## Calculated change in volume per atom, density of states near the Fermi level and distance to the site's neighbours of point defects in crystals that contain aluminium

Consider the following 10 point defects in crystals that contain aluminium. Their change in volume per atom, density of states near the Fermi level and distance to the site's neighbours were calculated using VASP at the PBE level, and the results are given in the table.

```
crystal  crystal structure                      defect  change in volume (%)  DOS within 0.4 eV of the Fermi level (states/eV per atom)  mean distance to neighbours (Å)
Al2Co                P-3m1                      25% Zn                  2.99                                                        0.7                            2.729
Nb2AlC                R-3m   P-doped, cell of 28 atoms                  3.04                                                        0.6                            2.349
AlRu             CsCl type                      25% Nb                  4.57                                                        0.5                            2.640
Al2NiRu               P4mm                    16.7% Sn                  4.71                                                        0.5                            2.877
Al3Ni                 R-3m                    16.7% Cd                  5.51                                                        0.4                            2.762
TiAlGa               I-4m2  Zn-doped, cell of 24 atoms                 -0.31                                                        0.4                            2.802
Al3Ru2              I4/mmm                    16.7% Ga                  0.30                                                        0.4                            2.795
Ti3AlC2           P6_3/mmc                     8.33% P                  2.42                                                        0.4                            2.316
Al3Cu2               P-3m1                    11.1% Sn                  5.08                                                        0.3                            2.884
Al10WMo               P312                    3.33% Pb                  2.31                                                        0.2                            2.906
```

Setting the density of states near the Fermi level against the change in volume per atom, we find no consistent pattern in these crystals.